We ran PET-OMat-S in UPET 0.3.1 on 14 films with (0001) faces. What came out is the surface energy and mean nearest-neighbour distance you see in the table.

```
crystal,crystal structure,film,surface energy (J/m²),mean nearest-neighbour distance (Å)
Ce2O3(0001),P-3m1,17.8 Å,0.634,2.385
La2O3(0001),P-3m1,6.0 Å,0.649,2.434
Ag(0001),P6_3/mmc,7.3 Å,0.717,2.925
AlN(0001),P6_3/mmc,10.4 Å,0.750,1.914
Mn3Sn(0001),P6_3/mmc,8.6 Å,1.293,2.574
VAlO3(0001),R-3,9.1 Å,1.363,1.905
WSi2(0001),P6_422,6.6 Å,1.746,2.557
Hf(0001),hcp,12.5 Å,1.842,3.101
Ge3N4(0001),P6_3/m,4.7 Å,1.999,1.800
Co(0001),P6_3/mmc,6.1 Å,2.108,2.445
SiO2(0001),P3_221,16.3 Å,2.231,1.611
MnFe2(0001),P-3m1,11.9 Å,2.761,2.345
W3Mo(0001),R-3m,3.7 Å,3.218,2.481
W4Mo(0001),R-3m,4.6 Å,3.509,2.510
```

For the mean nearest-neighbour distance, the two ends are Hf(0001) at 3.101 Å and SiO2(0001) at 1.611 Å. Sort by the surface energy and look at the mean nearest-neighbour distance. It jumps around. No clear relation.